# Crystals that contain tin, calculated minimum direct gap, mean nearest-neighbour distance and formation energy

Calculations with optB88-vdW in CP2K gave the minimum direct gap, mean nearest-neighbour distance and formation energy shown here. The set covers 17 crystals that contain tin. The column of mean atomic mass needs no calculation. The formula fixes it.

| crystal | structure | minimum direct gap (eV) | mean nearest-neighbour distance (Å) | formation energy (eV/atom) | mean atomic mass (u) |
|---|---|---|---|---|---|
| CsSnI2Br | Pmmm | 1.8 | 3.298 | −1.37 | 117.06 |
| SnTe | rock salt | 0.2 | 3.250 | −0.31 | 123.16 |
| SnSb2Te4 | R-3m | 0.2 | 3.136 | −0.18 | 124.66 |
| GeSnBi2Te5 | R3m | 0.4 | 3.064 | −0.21 | 138.59 |
| GeSnSb2Te5 | R3m | 0.3 | 3.028 | −0.15 | 119.21 |
| KLiSn4Br10 | I422 | 2.3 | 2.945 | −1.28 | 82.49 |
| Sn5Te2SeS2 | I4mm | 0.4 | 2.854 | −0.40 | 99.18 |
| KLiSn4Cl10 | I422 | 3.0 | 2.778 | −1.45 | 54.71 |
| SnSeS | P2_1/m | 0.8 | 2.681 | −0.38 | 76.58 |
| PtSn3Se3S5 | Pm | 0.6 | 2.581 | −0.43 | 79.04 |
| ZnSnSeS | P-6m2 | 0.9 | 2.535 | −0.42 | 73.78 |
| TiSnS4 | P-3m1 | 0.5 | 2.531 | −0.98 | 49.14 |
| Si3Sn | Fmm2 | 0.4 | 2.434 | 0.23 | 50.74 |
| SrSnN2 | P4/nmm | 0.9 | 2.199 | −0.38 | 58.59 |
| GeSn5N8 | Pm | 0.2 | 2.004 | 0.23 | 55.59 |
| SiGe3SnPbN8 | Pm | 0.7 | 1.872 | 0.05 | 48.85 |
| HfSiGe3SnN8 | Pm | 1.4 | 1.853 | −0.44 | 46.80 |

A higher formation energy usually goes with a smaller minimum direct gap in this table. The trend fails for SrSnN2 against TiSnS4. Formation energy: −0.38 eV/atom and −0.98 eV/atom. Minimum direct gap: 0.9 eV and 0.5 eV. The minimum direct gap of SrSnN2 is larger despite the higher formation energy.